The table lists the elastic constant C44 and elastic constant C11 of 16 crystals that contain cobalt, calculated with SevenNet-l3i5 in SevenNet.

```
crystal             C44 (GPa)  C11 (GPa)
CoNiRu (I4mm)             158      381.7
FeCoNi6 (P4/mmm)          129      270.1
CoNi2Si (Heusler)          97      168.4
Al4Co15 (P4/mmm)           96      186.6
Fe3CoNiPt (P4mm)           92      185.8
MnCoB2 (I-4m2)             92      351.4
NbCo2Rh (P4/mmm)           80      292.1
HfCoNiSi2 (I-4m2)          62      235.8
AlCoAgPt (P4mm)            58      237.2
AlCoCuIr (P3m1)            49      316.3
TiNbAl5Co (P4/mmm)         43      157.0
AlCoAg (R3m)               40      168.3
FeCoSn2 (P6/mmm)           36      173.1
InCoAu2 (P3m1)             16      131.9
Li11Co2 (I-43m)            13       45.0
AlCo2Ag2Bi (P3m1)           6      125.0
```

CoNiRu has the highest elastic constant C11, 381.7 GPa, while Li11Co2 has the lowest, 45.0 GPa. The elastic constant C11 and the elastic constant C44 tend to rise together: a higher elastic constant C11 usually goes with a higher elastic constant C44. AlCoCuIr and CoNi2Si go against this tendency. The elastic constant C11 of AlCoCuIr is higher (316.3 GPa against 168.4 GPa), yet its elastic constant C44 is lower: 49 GPa against 97 GPa.